For 9 crystals that contain tellurium, the table reports the net spin moments per atom as calculated with HSE06 in the unnamed code. The calculations use crystal structures relaxed beforehand with another method, PBE. The formula gives the mean atomic mass directly. It is not an outcome of the calculations.

```
crystal	structure	mean atomic mass (u)	net moment per atom (μB)
MnTe	NiAs type	91.27	0.0
KFeTe2	C2/c	87.54	0.0
Cr3TeO8	Pm	34.30	0.5
MgMnTe2	P-4m2	83.61	0.0
Mn2TeSe	P3m1	79.11	2.5
Cr3Te4	C2/m	95.20	1.4
FeTe	NiAs type	91.72	0.0
Sr2NiTeO6	P4/mcc	45.75	0.2
Eu3Te2S	P-3m1	123.86	3.5
```

In these crystals, the net spin moment per atom does not follow the mean atomic mass in any clear way.